The table lists the surface energy, minimum direct gap and ionisation energy of 12 films with (100) faces, calculated with PBE in VASP.

```
crystal	crystal structure	film	surface energy (J/m²)	minimum direct gap (eV)	ionisation energy (eV)
InAlN2(100)	Pna2_1	8.6 Å	1.564	1.12	5.25
KNaSe(100)	Pnma	8.1 Å	0.404	1.68	3.48
TiO2(100)	Pbcn	4.6 Å	0.989	3.08	7.91
Al2O3(100)	C2/m	17.4 Å	0.609	4.46	6.82
Al2Ga3As5(100)	Imm2	8.1 Å	0.624	1.14	5.12
HfSnO4(100)	Cmmm	13.7 Å	0.882	1.44	7.46
HfWO4(100)	Pmn2_1	6.1 Å	0.948	0.27	3.66
Zn2CdS3(100)	I-4m2	7.9 Å	0.368	1.96	5.96
SrI2(100)	Pnma	18.9 Å	0.065	3.84	6.27
Sr2TiSnO6(100)	I4/m	11.3 Å	0.944	2.72	6.19
AlIn2Sb3(100)	I-4m2	9.2 Å	0.404	0.77	4.63
K2PdAs2(100)	Cmcm	13.2 Å	0.289	0.25	2.56
```

Of all entries, the minimum direct gap was largest for Al2O3(100) (4.46 eV) and smallest for K2PdAs2(100) (0.25 eV). On the whole, the minimum direct gap rose with the ionisation energy, though not in every case. This did not hold for InAlN2(100) and KNaSe(100). InAlN2(100) had a higher ionisation energy (5.25 eV, against 3.48 eV for KNaSe(100)), and yet its minimum direct gap was smaller: 1.12 eV against 1.68 eV.